### Volume per atom and density of states at the Fermi level of crystals of space group P3m1

This table gives volume per atom and density of states at the Fermi level for 8 crystals of space group P3m1. They were computed in GPAW 26.7.0 at the PBE level.

```
crystal   volume per atom (Å³)  DOS at the Fermi level (states/eV per atom)
TaMoCN                    10.8                                        0.254
TaWCN                     10.8                                        0.190
TiTaCN                    10.9                                        0.431
WMoC2                     12.6                                        0.297
NbSiSnC                   17.8                                        0.994
TaSiGe2                   23.3                                        0.804
Ga3Sb2As                  28.0                                        0.031
GeSn3                     33.1                                        0.084
```

Here the density of states at the Fermi level shows no consistent relation to the volume per atom. Of all entries, NbSiSnC has the highest density of states at the Fermi level (0.994 states/eV per atom) and Ga3Sb2As the lowest (0.031 states/eV per atom).